Volume per atom and band gap across a set of crystals of space group P4/mmm that contain fluorine

Listed below are volume per atom and band gap of 11 crystals of space group P4/mmm that contain fluorine. Every value was calculated with PBE using VASP.

```json
[
  {"crystal": "GaHF2", "volume per atom (Å³)": 12.78, "band gap (eV)": 1.10},
  {"crystal": "LiAuF2", "volume per atom (Å³)": 17.11, "band gap (eV)": 0.00},
  {"crystal": "Cs2ZrI2F4", "volume per atom (Å³)": 29.11, "band gap (eV)": 0.00},
  {"crystal": "TaO2F", "volume per atom (Å³)": 15.52, "band gap (eV)": 1.52},
  {"crystal": "Na2CaOF2", "volume per atom (Å³)": 17.05, "band gap (eV)": 2.15},
  {"crystal": "NaCuF2", "volume per atom (Å³)": 12.40, "band gap (eV)": 0.00},
  {"crystal": "CuAgF2", "volume per atom (Å³)": 14.10, "band gap (eV)": 0.00},
  {"crystal": "TlHF2", "volume per atom (Å³)": 18.87, "band gap (eV)": 0.00},
  {"crystal": "RbNaMg2F6", "volume per atom (Å³)": 13.14, "band gap (eV)": 6.42},
  {"crystal": "CsAgF2", "volume per atom (Å³)": 22.53, "band gap (eV)": 1.53},
  {"crystal": "KNaF2", "volume per atom (Å³)": 16.98, "band gap (eV)": 5.45}
]
```

- TaO2F and CsAgF2 have nearly the same band gap, 1.52 eV and 1.53 eV, yet clearly different values of volume per atom: 15.52 Å³ and 22.53 Å³.
- In this table the band gap and the volume per atom show no clear relation.
- The 4 crystals that contain sodium have a mean band gap of 3.50 eV, the others one of 0.59 eV.

Compared with measurement, PBE usually overestimates volumes slightly and therefore underestimates densities slightly.